Density of states near the Fermi level, change in volume per atom and distance to the site's neighbours of zirconium-doped crystals

This table gives 19 zirconium-doped crystals with their density of states near the Fermi level, change in volume per atom and distance to the site's neighbours, calculated in the unnamed plane-wave code with r2SCAN.

| crystal | crystal structure | defect | DOS within 0.4 eV of the Fermi level (states/eV per atom) | change in volume (%) | mean distance to neighbours (Å) |
|---|---|---|---|---|---|
| NaBi | P4/mmm | Zr-doped, cell of 32 atoms | 0.34 | 0.9 | 3.35 |
| La5Sb3 | P6_3/mcm | Zr-doped, cell of 32 atoms | 0.91 | -1.8 | 3.28 |
| Ti5Sn3 | P6_3/mcm | Zr-doped, cell of 32 atoms | 0.82 | 0.8 | 3.24 |
| NbAu2 | P6/mmm | Zr-doped, cell of 27 atoms | 0.33 | 0.7 | 3.01 |
| TaWMo | I4mm | Zr-doped, cell of 27 atoms | 0.44 | 0.7 | 2.99 |
| Ta15W | Pm-3m | Zr-doped, cell of 32 atoms | 1.22 | 0.7 | 2.94 |
| NbCr2 | cubic Laves | Zr-doped, cell of 24 atoms | 0.95 | 1.0 | 2.92 |
| Au5Sn | R32 | Zr-doped, cell of 24 atoms | 0.32 | -0.3 | 2.92 |
| Au | fcc | Zr-doped, cell of 27 atoms | 0.37 | 0.9 | 2.91 |
| Ti4Si3Ge | Fmmm | Zr-doped, cell of 32 atoms | 0.56 | 1.6 | 2.85 |
| Pd | fcc | Zr-doped, cell of 27 atoms | 1.42 | 1.2 | 2.76 |
| Ti5Se4 | I4/m | Zr-doped, cell of 27 atoms | 0.74 | 1.7 | 2.75 |
| Ru | hcp | Zr-doped, cell of 36 atoms | 0.81 | 1.4 | 2.74 |
| TiSe | NiAs type | Zr-doped, cell of 36 atoms | 0.67 | 1.1 | 2.67 |
| Cu3BiSe4 | I-42m | Zr-doped, cell of 32 atoms | 0.57 | -1.0 | 2.57 |
| TiS | WC type | Zr-doped, cell of 36 atoms | 0.27 | 1.3 | 2.54 |
| NbB2 | P6/mmm | Zr-doped, cell of 24 atoms | 0.31 | 1.3 | 2.47 |
| HfTiN2 | Pmmn | Zr-doped, cell of 32 atoms | 0.32 | 1.6 | 2.23 |
| CoPtO2 | R-3m | Zr-doped, cell of 28 atoms | 0.28 | 2.3 | 2.07 |

Distance to the site's neighbours tends to be smaller where change in volume per atom is larger. One exception: the change in volume per atom of Zr-doped NbCr2 is larger than that of Zr-doped Cu3BiSe4, 1.0 % against -1.0 %, yet its distance to the site's neighbours, 2.92 Å, is larger than 2.57 Å. Distance to the site's neighbours spans from 2.07 Å for Zr-doped CoPtO2 to 3.35 Å for Zr-doped NaBi.